For 16 crystals of space group Pm-3m, the table reports shear modulus and transverse speed of sound as obtained from calculations with LDA. These calculations were carried out in SIESTA. Mean atomic masses are fixed by the composition. They do not depend on the calculations.

| crystal | mean atomic mass (u) | shear modulus (GPa) | transverse speed of sound (km/s) |
|---|---|---|---|
| Pb4Te3Se | 161 | 29.86 | 1.9 |
| ZrHf3N4 | 85 | 179.65 | 3.8 |
| Hf3AlC | 115 | 84.44 | 2.7 |
| Sc3AlN | 35 | 96.14 | 5.2 |
| Sr3PbS4 | 75 | 35.28 | 2.7 |
| Ba3SrF8 | 54 | 30.53 | 2.4 |
| YIn3N4 | 61 | 109.98 | 3.7 |
| HfTi3N4 | 47 | 199.44 | 5.0 |
| Zr3HfN4 | 64 | 169.39 | 4.3 |
| SrPb3S4 | 105 | 34.89 | 2.3 |
| Na4H3I | 28 | 13.73 | 2.5 |
| Mg3CuO4 | 25 | 123.70 | 5.2 |
| Hf3TaC4 | 96 | 217.61 | 4.0 |
| Cd4S3O | 70 | 40.75 | 2.5 |
| As | 75 | 41.31 | 2.6 |
| BaSr3F8 | 46 | 36.01 | 2.8 |

The data show a tendency for the transverse speed of sound and the shear modulus to move together. A crystal with a higher transverse speed of sound mostly has a higher shear modulus. Sc3AlN runs against this tendency when compared with ZrHf3N4. Its transverse speed of sound is higher, with 5.2 km/s as opposed to 3.8 km/s. Its shear modulus, however, is lower, with 96.14 GPa as opposed to 179.65 GPa.